In UPET, we ran PET-MAD-S 1.6 calculations on 12 crystals of the Cu3Au type. The table holds the resulting longitudinal speed of sound, lattice parameter a, elastic constant C44 and elastic constant C12.

| crystal | longitudinal speed of sound (km/s) | a (Å) | C44 (GPa) | C12 (GPa) |
|---|---|---|---|---|
| MgCd3 | 3.07 | 4.39 | 9.88 | 38.15 |
| YIn3 | 3.49 | 4.61 | 31.58 | 39.47 |
| ThSn3 | 3.36 | 4.71 | 34.97 | 71.03 |
| Al3Ir | 5.34 | 3.84 | 58.02 | 101.66 |
| LuPd3 | 4.00 | 4.05 | 60.47 | 96.61 |
| YAl3 | 6.36 | 4.25 | 64.91 | 34.96 |
| InCu3 | 4.37 | 3.81 | 67.89 | 96.93 |
| CdPt3 | 3.72 | 4.01 | 68.60 | 157.91 |
| Cu3Au | 4.00 | 3.74 | 69.01 | 111.83 |
| ScPd3 | 4.75 | 3.97 | 75.74 | 105.57 |
| ZnPt3 | 4.06 | 3.90 | 96.71 | 183.48 |
| TaRu3 | 5.00 | 3.88 | 145.71 | 215.40 |

With 215.40 GPa, the elastic constant C12 of TaRu3 is the highest in this table. The elastic constant C12 of YAl3, 34.96 GPa, is the lowest. As a tendency, a crystal with a higher elastic constant C44 also has a higher elastic constant C12. One exception is YAl3, whose elastic constant C44 of 64.91 GPa is higher than the 34.97 GPa of ThSn3, whilst its elastic constant C12, 34.96 GPa, is lower than 71.03 GPa.